For 10 crystals that contain titanium, the density, Poisson's ratio and transverse speed of sound were calculated with SevenNet-0. The calculations were performed with SevenNet 0.13.0, and the results are collected in the table.

| crystal | structure | density (g/cm³) | Poisson's ratio | transverse speed of sound (km/s) |
|---|---|---|---|---|
| TiTaW2 | P4/mmm | 15.00 | 0.42 | 1.57 |
| Hf2TiC3 | Immm | 10.29 | 0.26 | 3.80 |
| Hf2TiSnC2O2 | Pm | 8.29 | 0.35 | 2.04 |
| TiMo | CsCl type | 7.55 | 0.41 | 2.16 |
| ZrHfTi4N6 | C2/m | 7.25 | 0.31 | 3.98 |
| ZrTiN2 | P4/mmm | 6.25 | 0.31 | 4.29 |
| HfTi2NbO8 | Cmm2 | 5.89 | 0.32 | 3.70 |
| TiNiSi | P-62m | 5.68 | 0.34 | 3.40 |
| GdY3Ti4O12 | Pm | 5.68 | 0.34 | 3.19 |
| TiRuGe2O8 | Imm2 | 5.65 | 0.30 | 3.98 |

The Poisson's ratios and transverse speeds of sound in the table are broadly anticorrelated: crystals with a higher Poisson's ratio mostly show a lower transverse speed of sound. One deviation from the trend is found when ZrTiN2 is compared with Hf2TiC3: with a higher Poisson's ratio (0.31 against 0.26), ZrTiN2 nevertheless has a transverse speed of sound that is higher (4.29 km/s against 3.80 km/s). The transverse speed of sound is highest for ZrTiN2 (4.29 km/s) and lowest for TiTaW2 (1.57 km/s).